## Point defects in crystals that contain germanium: density of states near the Fermi level and defect formation energy

This table gives density of states near the Fermi level and defect formation energy for 10 point defects in crystals that contain germanium. They were computed in VASP 6.6.1 at the PBEsol level.

| crystal | crystal structure | defect | DOS within 0.4 eV of the Fermi level (states/eV per atom) | defect formation energy (eV) |
|---|---|---|---|---|
| Ti8Si7Ge | C2/m | H interstitial, cell of 33 atoms | 0.578 | 0.50 |
| NbGe2 | P6_222 | Nb-on-Ge antisite, cell of 27 atoms | 0.390 | 0.86 |
| Si7Ge | R3 | Ge interstitial, cell of 33 atoms | 0.243 | 1.61 |
| Pt2SiGe | P4mm | Pt-on-Ge antisite, cell of 32 atoms | 0.220 | 0.76 |
| Si4GeSn3 | P-43m | H interstitial, cell of 33 atoms | 0.157 | 1.22 |
| Ge7C | P-3m1 | Ge interstitial, cell of 49 atoms | 0.149 | −0.74 |
| BeGeAsP | R3m | As-on-Ge antisite, cell of 28 atoms | 0.144 | 1.00 |
| Si2Ge3C | Cm | C vacancy (next to 1 Ge and 3 Si), cell of 35 atoms | 0.130 | −0.69 |
| Si3GeC2 | C222 | C vacancy (site 2 of 3), cell of 23 atoms | 0.115 | 0.48 |
| Si6GeC5 | Pmm2 | Ge-on-C antisite (site 3 of 3), cell of 48 atoms | 0.082 | 2.98 |

The H interstitial in Ti8Si7Ge has the highest density of states near the Fermi level, 0.578 states/eV per atom, while the Ge-on-C antisite in Si6GeC5 has the lowest, 0.082 states/eV per atom. The defect formation energy and the density of states near the Fermi level show no clear relation in this table. Defect energies are for neutral defects, with atoms exchanged with the pure elements.